We calculate the effective electron mass, band gap and effective hole mass of 11 crystals that contain selenium. We use LDA and run the calculations in SIESTA. The table below shows the results. Before these calculations we relax all structures with PBEsol. The column of mean atomic mass needs no calculation. The formula determines it.

| crystal | mean atomic mass (u) | electron mass (mₑ) | band gap (eV) | hole mass (mₑ) |
|---|---|---|---|---|
| Li2CdSiSe4 (I-4) | 58.78 | 0.23 | 2.345 | 0.882 |
| Mg3Zn2Se2S3 (R3m) | 45.78 | 0.16 | 2.051 | 0.441 |
| GeSeS (P1) | 61.22 | 0.71 | 1.689 | 0.487 |
| GeSeS (C2) | 61.22 | 0.59 | 1.644 | 0.511 |
| Ca2YInSe5 (Cmc2_1) | 75.42 | 0.21 | 1.268 | 0.696 |
| Y2Se3 (P-3m1) | 82.95 | 0.38 | 1.011 | 0.256 |
| MgZn3Te2Se2 (P3m1) | 79.20 | 0.12 | 0.758 | 0.317 |
| Zn3Cd3SeS5 (P3m1) | 64.39 | 0.12 | 0.650 | 0.378 |
| Zn3Pb3SeS5 (P3m1) | 88.08 | 1.13 | 0.483 | 0.575 |
| Sn4TeSe4S3 (P3m1) | 84.54 | 0.39 | 0.443 | 0.607 |
| Zn8TeSe7 (R3m) | 75.21 | 0.09 | 0.429 | 0.273 |

The band gap ranges from 0.429 eV for Zn8TeSe7 to 2.345 eV for Li2CdSiSe4. Crystals with a larger band gap mostly have a lower mean atomic mass. An exception is Y2Se3 against Zn8TeSe7: Y2Se3 has the larger band gap of the two (1.011 eV against 0.429 eV), yet its mean atomic mass of 82.95 u is higher than that of Zn8TeSe7 (75.21 u). Group the crystals. Those that contain tellurium (3 of them) average 0.543 eV in band gap. The remaining ones average 1.393 eV.